Calculations with PBE in SIESTA provide the elastic constant C12, elastic constant C33 and elastic constant C13 of the 9 crystals of space group P3m1 compiled below. Whether each of these crystals can actually be made is not shown by such calculations. Some are known only on paper.

```
crystal      C12 (GPa)  C33 (GPa)  C13 (GPa)
AlIn2Bi3         24.03      61.38      20.14
Mg3Zn2CdSe6      36.59      85.59      33.57
Si3Sn            40.22     161.94      27.87
MgZn2CdS4        44.34     104.11      38.92
MgHgNF           57.96     136.40      44.65
MgCdNF           64.21      99.04      47.29
MgZnNF           79.82      92.79      60.81
B2PN             87.43     629.49      48.69
MgZn2CdO4       102.57     176.37      91.26
```

For the majority of entries, a higher elastic constant C12 is accompanied by a higher elastic constant C13. The tendency does not hold for Si3Sn relative to Mg3Zn2CdSe6: with 40.22 GPa against 36.59 GPa, Si3Sn has the higher elastic constant C12, but its elastic constant C13 of 27.87 GPa is lower than that of Mg3Zn2CdSe6, 33.57 GPa. For the 4 crystals that contain nitrogen, the elastic constant C12 averages 72.36 GPa. The other crystals average 49.55 GPa.